## Computed ionisation energy and band gap across a set of films that contain indium

Using VASP 6.6.1, the ionisation energy and band gap of the 11 films that contain indium collected in this table were computed with PBE+D3(BJ). Structural relaxation had been carried out separately with PBE, prior to the calculations reported here.

<table>
<tr><th>crystal</th><th>crystal structure</th><th>film</th><th>ionisation energy (eV)</th><th>band gap (eV)</th></tr>
<tr><td>Al2InSbP2(010)</td><td>–</td><td>12 Å, Sb at the surface</td><td>4.44</td><td>0.313</td></tr>
<tr><td>ZnIn2Se4(101)</td><td>I-42m</td><td>10.5 Å</td><td>5.74</td><td>1.026</td></tr>
<tr><td>InBP2(11-20)</td><td>P3m1</td><td>7.3 Å</td><td>4.84</td><td>0.605</td></tr>
<tr><td>AlInO3(001)</td><td>C2/m</td><td>11.7 Å</td><td>6.32</td><td>0.890</td></tr>
<tr><td>Al2InP3(010)</td><td>–</td><td>12 Å, P at the surface</td><td>5.53</td><td>1.125</td></tr>
<tr><td>InAs(110)</td><td>zinc blende</td><td>19.7 Å</td><td>4.82</td><td>0.269</td></tr>
<tr><td>Ga2InBiAs2(11-20)</td><td>P3m1</td><td>8.6 Å</td><td>4.52</td><td>0.532</td></tr>
<tr><td>Al2GaInP4(010)</td><td>Cm</td><td>9.9 Å</td><td>5.50</td><td>1.125</td></tr>
<tr><td>InAgSe2(110)</td><td>I-42d</td><td>6.6 Å</td><td>5.65</td><td>1.340</td></tr>
<tr><td>GaInSb2(11-20)</td><td>R3m</td><td>11.4 Å</td><td>4.52</td><td>0.456</td></tr>
<tr><td>Al2Ga2InAs5(010)</td><td>Cm</td><td>6.2 Å</td><td>5.15</td><td>0.448</td></tr>
</table>

The smallest band gap is found for InAs(110) (0.269 eV), the largest band gap for InAgSe2(110) (1.340 eV). Moving to entries with a higher ionisation energy, one usually finds that the band gap is larger as well. One deviation concerns AlInO3(001) and Al2InP3(010), where the ionisation energy is higher for AlInO3(001) (6.32 eV, compared with 5.53 eV for Al2InP3(010)) but the band gap of AlInO3(001) (0.890 eV) is smaller than that of Al2InP3(010) (1.125 eV). On average, crystals that contain arsenic (3 of them) show a band gap of 0.416 eV, and the others one of 0.860 eV.